# Crystals that contain iodine: density and mean nearest-neighbour distance

In this experiment 10 crystals that contain iodine were calculated with r2SCAN in the unnamed plane-wave code, and their density and mean nearest-neighbour distance are set out below. Only the mean atomic mass is not a computed value. It is given by the formula of each crystal.

| crystal | structure | density (g/cm³) | mean atomic mass (u) | mean nearest-neighbour distance (Å) |
|---|---|---|---|---|
| NaGeI3 | cubic perovskite | 3.961 | 95 | 3.16 |
| CsSnI3 | cubic perovskite | 4.357 | 126 | 3.37 |
| BaPI | Cc | 4.443 | 98 | 2.85 |
| Cs2TiI5Br | I4mm | 4.444 | 114 | 3.00 |
| Cs4GeSnI11Cl | Cm | 4.476 | 120 | 3.05 |
| LiI3O8 | P-4 | 4.823 | 43 | 1.86 |
| AgI | wurtzite | 5.479 | 117 | 2.85 |
| YPd3I2N2 | Cc | 6.327 | 86 | 2.20 |
| NiI | rock salt | 7.658 | 93 | 2.72 |
| MgHf4ZnI2N6 | I4/mmm | 9.035 | 82 | 2.28 |

The mean atomic mass and the mean nearest-neighbour distance broadly go together: crystals whose mean atomic mass is higher mostly have a larger mean nearest-neighbour distance. The tendency fails for AgI relative to NaGeI3: the mean atomic mass is higher for AgI (117 u, as against 95 u), whereas the mean nearest-neighbour distance is smaller (2.85 Å, as against 3.16 Å).